**Worked example: work function, density of states near the Fermi level and mean nearest-neighbour distance of films with (10-10) faces**

Using SIESTA at the PBE level, we computed the work function, density of states near the Fermi level and mean nearest-neighbour distance of 12 films with (10-10) faces. The table collects these results.

```
crystal          crystal structure                     film  work function (eV)  DOS within 0.2 eV of the Fermi level (states/eV per atom)  mean nearest-neighbour distance (Å)
BaCaMg4(10-10)                   –  11 Å, Ba at the surface               1.246                                                       0.86                               3.2174
ZrN(10-10)               NiAs type                    8.2 Å               2.565                                                       0.36                               2.2470
ZnAl2(10-10)             CdI2 type                   12.1 Å               4.038                                                       0.35                               2.7269
CuAuSn2(10-10)                   –   7 Å, Sn at the surface               4.068                                                       0.65                               2.6682
Ta3Mo2N5(10-10)                  –   8 Å, Mo at the surface               4.094                                                       0.65                               2.0673
GaCuAuSn(10-10)                  –   7 Å, Ga at the surface               4.148                                                       0.33                               2.6022
NiRu(10-10)                   R-3m                    3.8 Å               4.332                                                       2.20                               2.4796
CoRu4(10-10)                     –  12 Å, Co at the surface               4.511                                                       1.22                               2.5931
Ru(10-10)                        –  12 Å, Ru at the surface               4.540                                                       1.22                               2.6412
IrTe2(10-10)             CdI2 type                   10.2 Å               4.663                                                       0.58                               2.6378
IrRu4(10-10)                     –  12 Å, Ir at the surface               4.948                                                       1.09                               2.6356
CuPt(10-10)                   R-3m                    6.3 Å               5.083                                                       0.78                               2.5959
```

- The mean nearest-neighbour distance is largest for BaCaMg4(10-10), at 3.2174 Å, and smallest for Ta3Mo2N5(10-10), at 2.0673 Å.
- Sorting the crystals by work function does not bring any order into the mean nearest-neighbour distance.
- CuAuSn2(10-10) (4.068 eV) and Ta3Mo2N5(10-10) (4.094 eV) are close in work function, yet they stand well apart in mean nearest-neighbour distance, at 2.6682 Å and 2.0673 Å.